Calculations with HSE12 in the unnamed code were carried out for 10 crystals that contain silicon, and the resulting volume per atom and density are tabulated below. The mean atomic mass is included for reference. It is fixed by the formula and does not come from the calculations.

```
crystal      structure  mean atomic mass (u)  volume per atom (Å³)  density (g/cm³)
Ag2HgSiTe4       I-42m                119.35                31.541              6.3
CuAgHgSiTe4        I-4                113.81                29.746              6.4
Cu2HgSiTe4       I-42m                108.27                28.129              6.4
Fe2PtSi          F-43m                 83.71                12.854             10.8
CdCo2Si         P4/mmm                 64.59                12.209              8.8
ZnCd2Co6Si3       Cmmm                 60.67                11.760              8.6
Zn2CdCo6Si3       Cmmm                 56.75                11.270              8.4
ZnCo2Si         P4/mmm                 52.83                10.671              8.2
FeSi2           P4/mmm                 37.34                11.915              5.2
WSi3O8            Immm                 33.01                 8.577              6.4
```

The largest volume per atom in the table is found for Ag2HgSiTe4, at 31.541 Å³, and the smallest volume per atom for WSi3O8, at 8.577 Å³. Crystals with a higher mean atomic mass are generally found to have a larger volume per atom as well, although the trend is not followed in every case. The trend does not hold for Zn2CdCo6Si3 and FeSi2: although Zn2CdCo6Si3 has the higher mean atomic mass of the two (56.75 u against 37.34 u), its volume per atom of 11.270 Å³ is smaller than the 11.915 Å³ of FeSi2. A mean volume per atom of 29.805 Å³ is obtained for the 3 crystals that contain tellurium, and one of 11.322 Å³ for the rest.